Table of calculated volume per atom and density for crystals of three elements

Calculations with LDA, carried out in VASP, provided the volume per atom and density of the 11 crystals of three elements given in the table. The mean atomic mass depends only on the chemical formula and is therefore not a result of the calculations.

```
crystal         structure  mean atomic mass (u)  volume per atom (Å³)  density (g/cm³)
Zr3TiO8             Pm-3m                 37.46                 10.20            6.099
GaAl3N4             P-43m                 25.84                 10.46            4.102
NbMoO4               Cmmm                 42.14                 11.03            6.344
ScAl3N4            P6_3mc                 22.74                 11.06            3.414
MgAl2C2             P-3m1                 20.46                 11.06            3.072
YNi4Si               Cmmm                 58.63                 12.73            7.647
SrHfO3   cubic perovskite                 62.82                 13.39            7.791
YInCu4              F-43m                 76.32                 14.59            8.686
Nb2SnC           P6_3/mmc                 79.13                 15.26            8.611
SrSnP              P4/nmm                 79.10                 26.84            4.894
CsPbCl3  cubic perovskite                 89.29                 33.26            4.458
```

Where the volume per atom is larger, the mean atomic mass is mostly higher too. This trend is not followed by MgAl2C2 and Zr3TiO8. For MgAl2C2, the volume per atom is 11.06 Å³ and the mean atomic mass is 20.46 u, while for Zr3TiO8 they are 10.20 Å³ and 37.46 u. Thus the volume per atom of MgAl2C2 is larger, but its mean atomic mass is lower. The volume per atom ranges from 10.20 Å³ for Zr3TiO8 to 33.26 Å³ for CsPbCl3.